The table lists the degree of spin polarisation near the Fermi level and formation energy of 9 crystals of four elements, calculated with PBEsol in VASP 6.6.1.

```
crystal             degree of spin polarisation (%)  formation energy (eV/atom)
La2VCoSe6 (P4/mmm)                             68.1                      −0.984
CaTiAsI (Pmm2)                                 91.7                      −0.585
Lu2FeCoC2 (Pmmm)                               22.7                      −0.326
CrW3CN3 (Pm)                                   13.9                      −0.413
Ca2ZrMnBi4 (P-4m2)                             54.9                      −0.394
MnCoSeC (Pmn2_1)                               25.9                       0.062
MnFePb2O6 (P4/mmm)                             33.2                      −1.338
HfNbCrN3 (P3m1)                                 8.2                      −1.244
TiCdH3F3 (Pmmm)                                61.8                      −1.422
```

CaTiAsI tops the table in degree of spin polarisation near the Fermi level with 91.7 %. HfNbCrN3 sits at the bottom with 8.2 %. The table shows no clear relation between the degree of spin polarisation near the Fermi level and the formation energy.